## Change in volume per atom and distance to the site's neighbours for a set of phosphorus-doped crystals

Consider 13 phosphorus-doped crystals. For each of them, change in volume per atom and distance to the site's neighbours were calculated with SevenNet-0, using SevenNet, and the results are collected in the table.

| crystal | crystal structure | defect | change in volume (%) | mean distance to neighbours (Å) |
|---|---|---|---|---|
| Si6GeC | R3m | P-doped, cell of 32 atoms | -0.3 | 2.02 |
| PtIrO4 | P-42_1m | P-doped, cell of 24 atoms | 2.9 | 2.16 |
| ScInSiGeO7 | P1 | P-doped, cell of 33 atoms | 3.2 | 2.16 |
| TiSiC2 | P3m1 | P-doped, cell of 36 atoms | 1.6 | 2.36 |
| MgZn6CdO8 | Cm | P-doped, cell of 32 atoms | 3.4 | 2.37 |
| TiTaCN | R3m | P-doped, cell of 28 atoms | 2.5 | 2.38 |
| CaTe2 | Pa-3 | P-doped, cell of 24 atoms | -1.9 | 2.40 |
| TaNO | P2_1/c | P-doped, cell of 24 atoms | 2.1 | 2.41 |
| Ge | P6_3/mmc | P-doped, cell of 32 atoms | -0.7 | 2.43 |
| ZrN | rock salt | P-doped, cell of 32 atoms | 3.0 | 2.46 |
| Mg3SeO2 | P-3m1 | P-doped, cell of 24 atoms | 7.7 | 2.47 |
| YN | rock salt | P-doped, cell of 32 atoms | 3.2 | 2.62 |
| CsLaS2 | R-3m | P-doped, cell of 28 atoms | 0.7 | 2.94 |

Reading down the column, P-doped Mg3SeO2 has the largest change in volume per atom, 7.7 %, and P-doped CaTe2 the smallest, -1.9 %. No clear connection between change in volume per atom and distance to the site's neighbours can be read from these values. Splitting the table helps. For the 5 crystals that contain oxygen, the mean change in volume per atom is 3.9 %, and for the remaining ones it is 1.0 %.